**Computed ionisation energy, band gap, surface energy and electron affinity of films with (11-20) faces that contain sulfur**

The table below lists the ionisation energy, band gap, surface energy and electron affinity of 19 films with (11-20) faces that contain sulfur, calculated with PBEsol in Quantum ESPRESSO.

```
crystal	crystal structure	film	ionisation energy (eV)	band gap (eV)	surface energy (J/m²)	electron affinity (eV)
Pb2TeS(11-20)	P3m1	4.3 Å	4.8	1.125	0.244	3.66
MgZn3Se2S2(11-20)	P3m1	5.9 Å	6.0	2.538	0.424	3.47
MgZn2CdS4(11-20)	P3m1	3.9 Å	6.4	2.905	0.395	3.48
Sn5Se4S(11-20)	R-3m	4.2 Å	4.8	1.176	0.231	3.64
CdHg2S3(11-20)	P3m1	6.2 Å	5.6	1.080	0.333	4.53
LiNbS3(11-20)	R-3	12.3 Å	6.3	1.027	0.373	5.24
Cd2HgSeS2(11-20)	P3m1	4.2 Å	5.7	1.695	0.273	4.00
Zn2SeS(11-20)	R3m	5.8 Å	5.8	2.109	0.482	3.71
Cd2SeS(11-20)	R-3m	3.9 Å	5.3	0.948	0.445	4.34
Mg2Zn3S5(11-20)	R3m	7.7 Å	6.2	2.753	0.523	3.41
GeS(11-20)	R3m	9.4 Å	4.7	0.657	0.366	4.04
ZnHgSeS(11-20)	P3m1	4.0 Å	5.8	1.862	0.198	3.89
ZnCdSeS(11-20)	R3m	8.1 Å	5.9	1.741	0.400	4.13
Cd5Se2S3(11-20)	R3m	8.4 Å	5.9	1.508	0.368	4.36
BaCa2S3(11-20)	P-3m1	4.1 Å	4.7	2.882	0.663	1.81
Zn3Cd2S5(11-20)	R3m	7.8 Å	6.1	2.168	0.400	3.96
Zn4TeSe2S(11-20)	P3m1	10.0 Å	5.4	1.670	0.281	3.69
MgPbSeS(11-20)	R3m	8.0 Å	5.1	1.736	0.469	3.35
MgCdTeS(11-20)	P3m1	4.3 Å	6.1	2.650	0.273	3.45
```

The largest electron affinity in the table belonged to LiNbS3(11-20), at 5.24 eV, and the smallest to BaCa2S3(11-20), at 1.81 eV. Crystals with a larger band gap generally had a smaller electron affinity. ZnCdSeS(11-20) and Pb2TeS(11-20) went against this trend. ZnCdSeS(11-20) had the larger band gap of the two (1.741 eV against 1.125 eV), yet its electron affinity was larger: 4.13 eV against 3.66 eV. MgZn2CdS4(11-20) (2.905 eV) and BaCa2S3(11-20) (2.882 eV) were nearly equal in band gap. The electron affinity, however, was 3.48 eV for MgZn2CdS4(11-20) and 1.81 eV for BaCa2S3(11-20).